Data set: mean nearest-neighbour distances of crystals of space group Cmmm

The table below gives calculated mean nearest-neighbour distances for 10 crystals of space group Cmmm, obtained with WC as implemented in SIESTA. Please note that the mean atomic mass is fixed by the formula alone and is not one of the calculated quantities.

| crystal | mean nearest-neighbour distance (Å) | mean atomic mass (u) |
|---|---|---|
| NbSi3O8 | 1.8641 | 25 |
| ZrGeO4 | 1.9549 | 38 |
| La3Sc2TiO9 | 2.1082 | 47 |
| TiNb5N6 | 2.1617 | 50 |
| HfNb5N6 | 2.1865 | 61 |
| ZrNb5N6 | 2.1897 | 53 |
| Ta5NbC6 | 2.2139 | 89 |
| SrCd2S3 | 2.6240 | 68 |
| In3Ni2Pd | 2.6594 | 95 |
| AgMo3 | 2.7004 | 99 |

Across the set, mean nearest-neighbour distance ranges from 1.8641 Å for NbSi3O8 to 2.7004 Å for AgMo3. There is a broad tendency for a higher mean atomic mass to go with a larger mean nearest-neighbour distance. HfNb5N6 and ZrNb5N6 go against this tendency. The mean atomic mass of HfNb5N6 is higher (61 u compared with 53 u), but its mean nearest-neighbour distance, at 2.1865 Å, is smaller than the 2.1897 Å of ZrNb5N6. Along TiNb5N6 2.1617 Å, ZrNb5N6 2.1897 Å, HfNb5N6 2.1865 Å, where one element is swapped for its heavier group neighbour at each step, the mean nearest-neighbour distance does not follow a single direction.